# Crystals that contain gold: formation energy, volume per atom, density and density of states near the Fermi level

This table covers 12 crystals that contain gold. For each crystal it gives formation energy, volume per atom, density and density of states near the Fermi level. The values come from LDA calculations run in GPAW.

| crystal | formation energy (eV/atom) | volume per atom (Å³) | density (g/cm³) | DOS within 0.2 eV of the Fermi level (states/eV per atom) |
|---|---|---|---|---|
| Ni3Au (Cu3Au type) | 0.111 | 11.791 | 13.134 | 1.71 |
| AuPt (P4/mmm) | 0.099 | 15.775 | 20.634 | 0.80 |
| Au2SnBi (P-6m2) | -0.140 | 23.369 | 12.819 | 0.44 |
| GaAuTe2 (P-3m1) | -0.087 | 23.553 | 9.199 | 0.42 |
| AuSn4 (Ccce) | -0.126 | 24.084 | 9.264 | 0.41 |
| NaAg2Au2P4 (P-3m1) | 0.025 | 19.937 | 7.001 | 0.40 |
| InAu2Pd (P3m1) | -0.123 | 17.114 | 14.922 | 0.35 |
| AlAuSe2 (P-3m1) | -0.291 | 19.215 | 8.250 | 0.33 |
| Na2Au (I4/mcm) | -0.260 | 23.236 | 5.787 | 0.29 |
| CuAuSn (I4/mmm) | -0.135 | 17.274 | 12.151 | 0.28 |
| InAu2 (I4/mcm) | -0.161 | 19.841 | 14.193 | 0.27 |
| InAuS2 (P3m1) | -0.299 | 23.468 | 6.649 | 0.19 |

Crystals with a higher density of states near the Fermi level mostly have a higher formation energy as well. The tendency does not hold for every pair. For Au2SnBi, the density of states near the Fermi level is higher than for NaAg2Au2P4 (0.44 states/eV per atom and 0.40 states/eV per atom), but the formation energy is lower (-0.140 eV/atom and 0.025 eV/atom). The formation energy is highest for Ni3Au (0.111 eV/atom) and lowest for InAuS2 (-0.299 eV/atom).